The table below holds calculated values of volume per atom and density for 14 crystals that contain silicon. All of them come from r2SCAN+SOC runs in the unnamed plane-wave code.

```
crystal,structure,volume per atom (Å³),density (g/cm³)
VSiC2,R3m,10.914,3.920
MoSiC2,R3m,11.605,5.296
WSiC2,R3m,11.606,8.439
NbSiC2,R3m,12.301,4.894
TiWSi4,F222,13.661,6.970
TiMoSi4,F222,13.661,5.189
TiTaSi4,F222,14.185,6.656
TiNbSi4,F222,14.286,4.903
CuSiP2,I-42d,17.724,3.597
ThPt2Si2,Fmmm,17.919,12.573
ThLaPt4Si4,Cmmm,18.080,11.606
ZnSiP2,I-42d,18.914,3.411
SiSnP2,I-42d,21.686,3.996
SiTe2,CdI2 type,29.451,5.324
```

Knowing the density tells us little about the volume per atom here. Density is the ratio of mean atomic mass to volume per atom. Taking the mass in u and the volume in Å³, we multiply the ratio by 1.6605 to get g/cm³. Of all entries, SiTe2 reaches the largest volume per atom (29.451 Å³), while VSiC2 stays at the smallest (10.914 Å³). MoSiC2 and SiTe2 have nearly the same density (5.296 g/cm³ and 5.324 g/cm³) but clearly different volumes per atom (11.605 Å³ and 29.451 Å³). The 4 crystals that contain carbon have a mean volume per atom of 11.607 Å³, the others one of 17.957 Å³.